For 12 crystals that contain potassium, volume per atom and density were calculated with PBE, using VASP. The results are tabulated below. Atomic masses were taken from the formulas. They are not calculation output.

```
crystal      structure  volume per atom (Å³)  mean atomic mass (u)  density (g/cm³)
K4CuPb           P-43m                  71.5                  71.2            1.653
KNd2Sb3           R-3m                  66.6                 115.5            2.879
KBr        zinc blende                  51.7                  59.5            1.912
K2Sm                P1                  51.7                  76.2            2.448
KI6             P6/mmm                  49.1                 114.4            3.866
K3Cd2Os           P4mm                  47.6                  88.7            3.094
K3RuW            P-6m2                  42.7                  80.4            3.128
K2H             P6/mmm                  41.0                  26.4            1.070
K2Pt      antifluorite                  37.7                  91.1            4.013
KNd2Sb3          P-4m2                  31.6                 115.5            6.064
K2NaBCl6            P1                  28.0                  32.5            1.923
KAs3        Cu3Au type                  22.2                  66.0            4.925
```

A higher density generally goes with a higher mean atomic mass, though not in every case. The tendency does not hold for KAs3 and KNd2Sb3 (R-3m). Despite a higher density (4.925 g/cm³ against 2.879 g/cm³), KAs3 has a lower mean atomic mass, 66.0 u against 115.5 u.

KNd2Sb3 (R-3m) is less dense than KAs3 although its atoms are heavier. The reason is space: its volume per atom is 66.6 Å³, against 22.2 Å³ for KAs3. Density is mean atomic mass over volume per atom, so the extra room decides it. Density is highest for KNd2Sb3 (P-4m2), at 6.064 g/cm³, and lowest for K2H, at 1.070 g/cm³.

PBE tends to overestimate volumes slightly. Densities are therefore slightly too low.